Below are the band gap and shortest interatomic distance of 10 crystals that contain thallium. We calculated them with PBEsol, using the unnamed code. The mean atomic mass is not a calculated result. It follows directly from the formula.

```
crystal                    band gap (eV)  shortest distance (Å)  mean atomic mass (u)
AlTlF4 (P4/mmm)                      4.2                  1.782                  51.2
MnTlF3 (Pm-3m)                       2.3                  2.124                  63.3
Rb2LiTlBr6 (Fm-3m)                   0.6                  2.673                  86.2
TaTlO3 (cubic perovskite)            0.6                  2.017                  86.7
ZrTlCuSe3 (Cmcm)                     0.2                  2.399                  99.3
Tl2HgSiSe4 (I-42m)                   0.6                  2.307                 119.2
TlBiS2 (R-3m)                        0.1                  2.830                 119.4
TlCl (Cmcm)                          2.2                  2.943                 119.9
Tl2O (antifluorite)                  0.0                  2.785                 141.6
TlBr (Cmcm)                          1.9                  3.092                 142.1
```

Of all the crystals here, TlBr has the largest shortest interatomic distance: 3.092 Å. At the other end sits AlTlF4, with 1.782 Å. On the whole, a crystal with a higher mean atomic mass also has a larger shortest interatomic distance. This is a tendency, not a law. Compare Tl2HgSiSe4 and Rb2LiTlBr6. Tl2HgSiSe4 has the higher mean atomic mass, 119.2 u against 86.2 u. But its shortest interatomic distance, 2.307 Å, is smaller than the 2.673 Å of Rb2LiTlBr6. Rb2LiTlBr6 and TaTlO3 have almost the same mean atomic mass: 86.2 u and 86.7 u. Their shortest interatomic distance differs clearly, 2.673 Å against 2.017 Å. Band gaps from PBEsol are usually smaller than measured ones. Bear in mind that some of these crystals exist only on paper. Calculations of this kind cannot show which ones can be made.